# Fermi velocity, elastic constant C11 and elastic constant C13 across a set of crystals that contain ruthenium

We take 10 crystals that contain ruthenium and compare their Fermi velocity, elastic constant C11 and elastic constant C13, calculated with PBE using the unnamed code.

| crystal | mean Fermi velocity (×10⁵ m/s) | C11 (GPa) | C13 (GPa) |
|---|---|---|---|
| Ti2MnRu (P4/mmm) | 4.169 | 351.7 | 106 |
| Ni3Ru (R-3m) | 2.357 | 391.4 | 122 |
| Ru2W (P-3m1) | 3.674 | 489.0 | 149 |
| RuMoN2 (R-3m) | 4.518 | 452.9 | 241 |
| TaNbRu2 (P4/mmm) | 3.973 | 397.4 | 178 |
| TaAlRu2 (P4/mmm) | 4.530 | 396.4 | 138 |
| Fe2NiRu (P4/mmm) | 1.863 | 202.3 | 128 |
| Al2CoRu (P4/mmm) | 3.823 | 302.4 | 131 |
| RhRu3 (P-6m2) | 5.189 | 536.3 | 163 |
| Al2NiRu (P4/mmm) | 5.237 | 282.2 | 115 |

The highest Fermi velocity belongs to Al2NiRu, at 5.237 ×10⁵ m/s, and the lowest Fermi velocity to Fe2NiRu, at 1.863 ×10⁵ m/s. Sorting by elastic constant C11 does not put the Fermi velocity in any recognisable order.